This table gives calculated values of density, formation energy and mean nearest-neighbour distance for 7 crystals of space group Amm2. The calculations were done with r2SCAN in VASP.

| crystal | density (g/cm³) | formation energy (eV/atom) | mean nearest-neighbour distance (Å) |
|---|---|---|---|
| KYSn2O6 | 5.782 | -2.3286 | 2.13 |
| Zr2Hf2TaNbN6 | 10.842 | -1.7027 | 2.20 |
| Ta3V2N5 | 11.885 | -1.3099 | 2.16 |
| ZrTi3Si8 | 4.277 | -0.5573 | 2.50 |
| Al3GaSb3As | 4.416 | -0.2901 | 2.58 |
| W3MoSi7Ge | 9.312 | -0.2831 | 2.59 |
| In2Cu3Ge | 8.226 | 0.1925 | 2.63 |

Of the crystals in the table, In2Cu3Ge has the highest formation energy, at 0.1925 eV/atom, and KYSn2O6 has the lowest, at -2.3286 eV/atom. Broadly speaking, where the mean nearest-neighbour distance is larger, the formation energy is higher as well. Not every pair follows this. The formation energy of Zr2Hf2TaNbN6 (-1.7027 eV/atom) is lower than that of Ta3V2N5 (-1.3099 eV/atom), even though Zr2Hf2TaNbN6 has a larger mean nearest-neighbour distance, 2.20 Å against 2.16 Å. Bear in mind that these calculations cannot show whether every one of these crystals can be made. Some of them exist only on paper.